**Calculated mean nearest-neighbour distance and density for crystals that contain oxygen**

The table lists mean nearest-neighbour distance and density for 16 crystals that contain oxygen, calculated at the PET-MAD-S 1.6 level with UPET. Values of mean atomic mass come from the chemical formula rather than from the calculations.

```
crystal    structure  mean nearest-neighbour distance (Å)  mean atomic mass (u)  density (g/cm³)
BaO        NiAs type                               2.7436                  76.7              6.2
Lu2O3           Ia-3                               2.1868                  79.6              9.6
Sr2HfTiO6      Fm-3m                               2.1388                  49.8              6.4
K2TaNbO6        Imm2                               2.0850                  44.8              5.7
ZrHf3O8           P1                               2.0765                  62.9              9.0
Zr3HfO8        P-4m2                               2.0672                  48.3              7.1
TiSnPb2O6       Pmm2                               2.0504                  67.7              8.5
SrCu2O3         Cmmm                               2.0128                  43.8              5.5
Ta2NbWO8         P-1                               1.9945                  63.9              9.2
Li2TiO3         Immm                               1.9722                  18.3              3.6
ZnO           P6_3mc                               1.9703                  40.7              5.7
Hf2WMoO10         Cm                               1.8842                  56.9              7.0
AlGaO3            Cm                               1.8221                  28.9              4.8
Mg2GeO4        I-42d                               1.8179                  26.5              3.6
NbVWO8            Cm                               1.7795                  41.4              5.1
SiGe3O8           C2                               1.6924                  31.2              3.6
```

In general, the mean atomic mass is higher where the density is higher. ZrHf3O8 and BaO go against this tendency: ZrHf3O8 has the higher density (9.0 g/cm³ against 6.2 g/cm³), yet its mean atomic mass is lower (62.9 u against 76.7 u). More room per atom makes BaO less dense than ZrHf3O8 even though its atoms are heavier. The volumes per atom are 20.591 Å³ and 11.635 Å³, and density is the mean atomic mass divided by the volume per atom.